The table lists the electron affinity and band gap of 9 films with (10-10) faces, which we calculate with r2SCAN in VASP. A relaxation with PBEsol provides the crystal structures used here.

| crystal | crystal structure | film | electron affinity (eV) | band gap (eV) |
|---|---|---|---|---|
| SnO2(10-10) | P3_121 | 10.6 Å | 6.29 | 1.7 |
| GaIn3N4(10-10) | – | 12 Å, Ga at the surface | 5.07 | 0.5 |
| BP(10-10) | wurtzite | 11.0 Å | 4.44 | 0.7 |
| LiSbTe2(10-10) | P-3m1 | 14.8 Å | 4.05 | 1.0 |
| GaN(10-10) | wurtzite | 8.3 Å | 3.88 | 2.0 |
| InSb(10-10) | wurtzite | 12.0 Å | 3.87 | 0.9 |
| AlN(10-10) | wurtzite | 10.8 Å | 2.70 | 3.2 |
| MgO(10-10) | wurtzite | 5.7 Å | 2.27 | 3.5 |
| LuF3(10-10) | P-3m1 | 16.5 Å | 1.61 | 7.9 |

The electron affinity ranges from 1.61 eV for LuF3(10-10) to 6.29 eV for SnO2(10-10). The data show a broad trend in which the electron affinity is smaller where the band gap is larger. Compared with BP(10-10), SnO2(10-10) has a larger band gap (1.7 eV against 0.7 eV) but a larger electron affinity (6.29 eV against 4.44 eV), contrary to the trend.